### Table of calculated effective hole mass, effective electron mass and minimum direct gap: crystals that contain tantalum

This table gives calculated values, not measured ones: the effective hole mass, effective electron mass and minimum direct gap of 14 crystals that contain tantalum, obtained with PBEsol in SIESTA. A relaxation with PBE precedes these calculations and supplies the crystal structures. The calculations do not produce the mean atomic mass. It comes directly from the chemical formula.

| crystal | structure | hole mass (mₑ) | mean atomic mass (u) | electron mass (mₑ) | minimum direct gap (eV) |
|---|---|---|---|---|---|
| ScTaSi2O8 | I-4m2 | 2.4 | 34.2 | 1.701 | 3.7 |
| TaInSi2O8 | I-4m2 | 2.4 | 40.0 | 1.380 | 3.7 |
| LuScTa2O8 | P2 | 2.3 | 59.2 | 1.868 | 3.9 |
| Ta2O5 | Cm | 2.2 | 63.1 | 2.276 | 3.0 |
| TaAlSi2O8 | I-4m2 | 1.9 | 32.7 | 1.221 | 4.0 |
| TaNbO5 | Pmm2 | 1.9 | 50.6 | 0.555 | 2.2 |
| ScTaO4 | P2_1/c | 1.9 | 48.3 | 1.361 | 3.6 |
| Ta2O5 | Pmm2 | 1.8 | 63.1 | 0.547 | 2.5 |
| Ta3NbO10 | Pmm2 | 1.8 | 56.8 | 0.553 | 2.3 |
| TaSbO4 | Cmmm | 1.5 | 61.1 | 0.428 | 1.0 |
| TaNbAg2O6 | C2 | 1.4 | 58.6 | 0.721 | 1.5 |
| TaNbH2O6 | R3 | 1.0 | 37.2 | 0.691 | 2.9 |
| LiTa2AgO6 | Cmmm | 0.8 | 57.3 | 0.402 | 1.5 |
| Ta3N5 | Cmcm | 0.5 | 76.6 | 0.384 | 1.4 |

The 3 crystals that contain silicon have a mean effective hole mass of 2.2 mₑ, the others a mean of 1.6 mₑ. Ranking the crystals by effective hole mass and by effective electron mass gives broadly similar orders, with a larger effective hole mass usually meaning a larger effective electron mass. Counter to this tendency, the effective electron mass of Ta2O5 (Pmm2) (0.547 mₑ) is smaller than that of TaNbH2O6 (0.691 mₑ), even though the effective hole mass of Ta2O5 (Pmm2) is larger (1.8 mₑ vs 1.0 mₑ).